## Calculated work function, surface energy and mean nearest-neighbour distance of films with (001) faces that contain indium

The table below lists the work function, surface energy and mean nearest-neighbour distance of 12 films with (001) faces that contain indium, calculated with PBE in Quantum ESPRESSO 7.5.

\begin{tabular}{lrrrrr}
\hline
crystal & crystal structure & film & work function (eV) & surface energy (J/m²) & mean nearest-neighbour distance (Å) \\
\hline
Sc2InN3(001) & Immm & 4.8 Å & 3.716 & 2.9 & 2.25 \\
In(001) & bcc & 13.3 Å & 3.781 & 0.4 & 3.29 \\
InSn2(001) & P2\_1 & 9.0 Å & 3.858 & 0.4 & 2.97 \\
In2B(001) & Pnnm & 5.7 Å & 3.878 & 0.6 & 2.30 \\
YInN2(001) & I4\_1/amd & 7.0 Å & 3.969 & 1.0 & 2.32 \\
In2AuSn2(001) & C2/m & 12.7 Å & 4.014 & 0.3 & 2.98 \\
In2Ni3Bi2(001) & C2/m & 10.4 Å & 4.176 & 0.7 & 2.60 \\
In3Ru(001) & P4\_2/mnm & 11.1 Å & 4.201 & 1.2 & 2.70 \\
InBi(001) & P4/nmm & 20.1 Å & 4.293 & 0.2 & 3.13 \\
InN(001) & rock salt & 7.1 Å & 4.315 & 0.7 & 2.33 \\
InTe(001) & rock salt & 6.3 Å & 4.345 & 0.1 & 3.05 \\
InP(001) & rock salt & 8.2 Å & 4.796 & 0.4 & 2.73 \\
\hline
\end{tabular}

On the whole, the surface energy tends to fall as the mean nearest-neighbour distance rises. In3Ru(001) and In2B(001) go against this tendency. In3Ru(001) has the larger mean nearest-neighbour distance (2.70 Å against 2.30 Å), yet its surface energy is higher (1.2 J/m² against 0.6 J/m²). The comparison of In(001) with In2AuSn2(001) also runs counter to the trend. With 3.29 Å, In(001) has the larger mean nearest-neighbour distance (the value for In2AuSn2(001) is 2.98 Å), but its surface energy of 0.4 J/m² is higher than the 0.3 J/m² obtained for In2AuSn2(001).